This table holds calculated formation energy and effective hole mass for 12 crystals that contain lead. The method was r2SCAN, run in the unnamed plane-wave code.

| crystal | structure | formation energy (eV/atom) | hole mass (mₑ) |
|---|---|---|---|
| SrTi2PbO6 | P4mm | -2.992 | 1.515 |
| Ti2Pb3O7 | I4/mmm | -2.268 | 0.481 |
| Si7PbC8 | P3m1 | -0.011 | 0.639 |
| ZrTiPb2O6 | Amm2 | -2.616 | 0.593 |
| Cd5PbS6 | C2/m | -0.733 | 0.570 |
| Pb6TeSe5 | P-6m2 | -0.535 | 0.324 |
| Sr2Al3Ge3PbH3 | R3 | -0.362 | 0.621 |
| HfTiPb2N4 | Cm | -0.806 | 0.786 |
| RbPb2AsBr2 | P-6m2 | -1.011 | 0.454 |
| HfTiPb2O6 | P4mm | -2.652 | 0.560 |
| MgSn2Pb3Te6 | C2/m | -0.494 | 0.127 |
| MgZn2PbTe4 | P-4m2 | -0.564 | 0.704 |

The effective hole mass and the formation energy are not clearly related here. The effective hole mass is almost equal for Cd5PbS6 (0.570 mₑ) and HfTiPb2O6 (0.560 mₑ). The formation energy is not: -0.733 eV/atom for Cd5PbS6, -2.652 eV/atom for HfTiPb2O6.